### Calculated values of Young's modulus, elastic constant C13 and mean nearest-neighbour distance across crystals of space group P3m1

The table that follows reports the Young's modulus, elastic constant C13 and mean nearest-neighbour distance of 9 crystals of space group P3m1, each calculated with PET-MAD-S 1.6+D3(BJ) in UPET 0.3.1.

```
crystal,Young's modulus (GPa),C13 (GPa),mean nearest-neighbour distance (Å)
YAgSe2,36.4,42,2.6630
Ga2In2TeSe3,41.8,11,2.6003
ZrHfSe2S2,54.4,10,2.5945
Sn3SeS5,56.4,13,2.5890
HfGeSeS3,51.2,9,2.5006
Ga8Se7S,51.3,11,2.4359
Ge4SeS7,62.8,13,2.4193
GaAlP2,123.8,37,2.3537
ZnSiN2,268.0,89,1.7716
```

The values of the Young's modulus span from 36.4 GPa, found for YAgSe2, to 268.0 GPa, found for ZnSiN2. Crystals with a larger mean nearest-neighbour distance tend to have a lower Young's modulus. The trend does not hold for ZrHfSe2S2 and HfGeSeS3. Although the mean nearest-neighbour distance of ZrHfSe2S2, 2.5945 Å, is larger than that of HfGeSeS3, 2.5006 Å, its Young's modulus is higher, at 54.4 GPa against 51.2 GPa.